### Formation energy, density and volume per atom across crystals that contain phosphorus

For 10 crystals that contain phosphorus I calculated the formation energy, density and volume per atom with LDA, using Quantum ESPRESSO, and collected the results below. Mean atomic mass comes from the formula alone, not from the calculations.

| crystal | structure | mean atomic mass (u) | formation energy (eV/atom) | density (g/cm³) | volume per atom (Å³) |
|---|---|---|---|---|---|
| TaP | WC type | 106.0 | -1.0408 | 11.63 | 15.13 |
| Y5P2N3 | R-3m | 54.8 | -1.8045 | 5.47 | 16.65 |
| AlGaPN | P3m1 | 35.4 | -0.7019 | 4.03 | 14.60 |
| La2Pd4As3P | Amm2 | 95.9 | -0.9678 | 8.74 | 18.22 |
| CrMoP2 | P-3m1 | 52.5 | -0.6692 | 6.79 | 12.82 |
| GaInP2 | P-4m2 | 61.6 | -0.2876 | 4.65 | 22.01 |
| GaP | WC type | 50.3 | 0.0775 | 5.02 | 16.66 |
| BP | wurtzite | 20.9 | -0.4483 | 3.06 | 11.34 |
| La4P3Te | Pm-3m | 97.0 | -1.5448 | 5.82 | 27.69 |
| GaP | rock salt | 50.3 | -0.0642 | 5.19 | 16.12 |

Of all the crystals here, BP has the lowest density, 3.06 g/cm³, and TaP the highest, 11.63 g/cm³. On the whole, density goes up with mean atomic mass: where the mean atomic mass is higher, the density tends to be higher too. Compare GaInP2 and CrMoP2: GaInP2 has a mean atomic mass of 61.6 u and CrMoP2 one of 52.5 u, so GaInP2 has the higher mean atomic mass. Its density is lower, though: 4.65 g/cm³ for GaInP2, 6.79 g/cm³ for CrMoP2. GaInP2 comes out less dense than CrMoP2 despite its heavier atoms. This follows from the volume per atom: 22.01 Å³ for GaInP2, 12.82 Å³ for CrMoP2. With density equal to mass over volume per atom, the extra room wins. Mean density: 4.72 g/cm³ for the 4 crystals that contain gallium, 6.92 g/cm³ for all others.